### Computed volume per atom and density for crystals that contain phosphorus

We calculated the volume per atom and density of 11 crystals that contain phosphorus with PBEsol, running the calculations in VASP 6.6.1. The table gathers the results. The mean atomic mass is listed for convenience. It is taken from the formula, not from the calculations.

| crystal | structure | volume per atom (Å³) | density (g/cm³) | mean atomic mass (u) |
|---|---|---|---|---|
| Au4Pb2SbP3 | Cm | 22.77 | 10.3 | 141.70 |
| Ga2In4Sb3P3 | P3m1 | 28.01 | 5.2 | 88.08 |
| In5AsP2N2 | I-4m2 | 21.46 | 5.7 | 73.90 |
| Ca3BiP | Pm-3m | 30.73 | 3.9 | 72.04 |
| SrCaPd4P4 | Cmmm | 16.75 | 6.7 | 67.73 |
| AlGa2In3P6 | P31m | 22.72 | 4.2 | 58.06 |
| Li2AsPSe4 | Cm | 20.04 | 4.5 | 54.46 |
| AlBSbP | R3m | 19.39 | 4.1 | 47.63 |
| V3Al3P8 | P-6 | 19.47 | 2.9 | 34.40 |
| GaB3P2N2 | P3m1 | 10.15 | 3.9 | 24.01 |
| B8AsP3N4 | R3m | 8.94 | 3.6 | 19.40 |

A crystal with a larger volume per atom will, more often than not, also have a higher mean atomic mass. Not every pair follows this rule. Ca3BiP has a larger volume per atom than Au4Pb2SbP3 (30.73 Å³ against 22.77 Å³), yet its mean atomic mass is lower: 72.04 u against 141.70 u. The largest volume per atom belongs to Ca3BiP (30.73 Å³), the smallest to B8AsP3N4 (8.94 Å³).